Crystals that contain copper, computed Poisson's ratio, longitudinal speed of sound, volume per atom and bulk modulus

The table lists Poisson's ratio, longitudinal speed of sound, volume per atom and bulk modulus for 11 crystals that contain copper, calculated with PET-OMat-S in UPET.

\begin{tabular}{lrrrr}
\hline
crystal & Poisson's ratio & longitudinal speed of sound (km/s) & volume per atom (Å³) & bulk modulus (GPa) \\
\hline
Al3CoNiCu (P3m1) & 0.32 & 6.25 & 12.3 & 148.6 \\
Al8Co3Cu3Rh2 (Pmm2) & 0.29 & 6.24 & 12.7 & 150.2 \\
Al2Co5Cu (P3m1) & 0.28 & 5.97 & 11.8 & 154.2 \\
CuRu3 (Cu3Au type) & 0.34 & 5.70 & 13.5 & 245.6 \\
Co2NiCu (P-6m2) & 0.32 & 5.64 & 11.1 & 186.2 \\
Cu3N (ReO3 type) & 0.36 & 5.33 & 13.8 & 122.6 \\
Zn2NiCu (Pmmm) & 0.36 & 4.67 & 12.5 & 128.9 \\
Zr2Ti2CuAg (P4mm) & 0.35 & 4.66 & 18.4 & 101.1 \\
MgCu3HgS5 (R3m) & 0.40 & 4.29 & 20.2 & 67.1 \\
CoCuTeSe (R3m) & 0.39 & 3.79 & 17.8 & 83.4 \\
CuSn4 (Ccce) & 0.35 & 3.01 & 25.0 & 44.8 \\
\hline
\end{tabular}

In most pairs of crystals, the one with the higher Poisson's ratio has the lower longitudinal speed of sound. An exception: Al3CoNiCu has a higher Poisson's ratio than Al2Co5Cu (0.32, 0.28), while its longitudinal speed of sound of 6.25 km/s is higher than the 5.97 km/s of Al2Co5Cu. Likewise, Cu3N does not follow the tendency when set against Zr2Ti2CuAg. Its Poisson's ratio is higher (0.36 compared with 0.35), and still its longitudinal speed of sound is higher (5.33 km/s compared with 4.66 km/s). Of all entries, MgCu3HgS5 shows the highest Poisson's ratio (0.40) and Al2Co5Cu the lowest (0.28). Averaged over the 3 crystals that contain aluminium, Poisson's ratio is 0.30. Over the remaining crystals it is 0.36.